### Effective electron mass and minimum direct gap of crystals that contain tin

For 9 crystals that contain tin, the effective electron mass and minimum direct gap listed here come from calculations with TASK, carried out in GPAW. The structures themselves were not optimized in this step but had already been relaxed with rev-vdW-DF2. Unlike the other columns, the mean atomic mass needs no calculation of this kind, since it comes straight from the formula.

| crystal | mean atomic mass (u) | electron mass (mₑ) | minimum direct gap (eV) |
|---|---|---|---|
| Sn4TeSeS2 (Pmm2) | 93.2 | 0.2 | 0.9 |
| Ge2Sn2TeSe3 (Pm) | 93.4 | 0.2 | 1.2 |
| Ge5Sn3TeSe7 (Pm) | 87.5 | 0.2 | 1.2 |
| Sn2SbS2Br3 (Cmc2_1) | 82.9 | 0.4 | 1.7 |
| BaSnO2 (P4mm) | 72.0 | 0.4 | 1.7 |
| SrSnO2 (P4mm) | 59.6 | 0.6 | 1.9 |
| MgSnS2 (P4mm) | 51.8 | 0.3 | 2.0 |
| Zn5Sn3TeSe7 (Pm) | 85.2 | 0.6 | 2.5 |
| GeSnO2 (Cmc2_1) | 55.8 | 0.5 | 3.2 |

Of all the crystals listed, GeSnO2 has the largest minimum direct gap, namely 3.2 eV, and Sn4TeSeS2 the smallest, namely 0.9 eV. Broadly speaking, a larger minimum direct gap goes hand in hand with a larger effective electron mass in this table. MgSnS2 and Sn2SbS2Br3 go against the tendency: MgSnS2 has the larger minimum direct gap of the two (2.0 eV against 1.7 eV), while its effective electron mass is smaller (0.3 mₑ against 0.4 mₑ). Taken as a group, the 3 crystals that contain oxygen reach an average minimum direct gap of 2.3 eV, whereas the rest average 1.6 eV.